## Calculated Debye temperature and bulk modulus across crystals that contain copper

This table covers 9 crystals that contain copper. Its columns show the Debye temperature and bulk modulus. Each value is the result of a calculation with EAM, done in LAMMPS.

```
crystal       structure  elastic Debye temperature (K)  bulk modulus (GPa)
Co3Ni4Cu           P3m1                         418.14               162.5
Co5NiCu2         P4/mmm                         402.75               160.8
CoCu                 C2                         388.86               142.5
Al2Co3Ni2Cu3         Pm                         345.16                97.3
Fe2CoCu            P2/m                         316.52               139.0
CoCuAg2            C2/m                         289.04               135.9
AlNiCu2            P3m1                         285.53                72.8
TiCu6W             Pmm2                         278.39                99.6
NiCu7Ag2Pt2        Pmm2                         252.39               120.9
```

Co3Ni4Cu has the highest bulk modulus in the table, at 162.5 GPa. AlNiCu2 has the lowest, at 72.8 GPa. Sort the crystals by bulk modulus, and the Debye temperature mostly climbs along with it.

Not every crystal fits. CoCuAg2 has a higher bulk modulus than Al2Co3Ni2Cu3, 135.9 GPa against 97.3 GPa. Yet its Debye temperature is lower, 289.04 K against 345.16 K. 6 crystals in the table contain cobalt. Their mean bulk modulus is 139.7 GPa. For the rest, it is 97.8 GPa.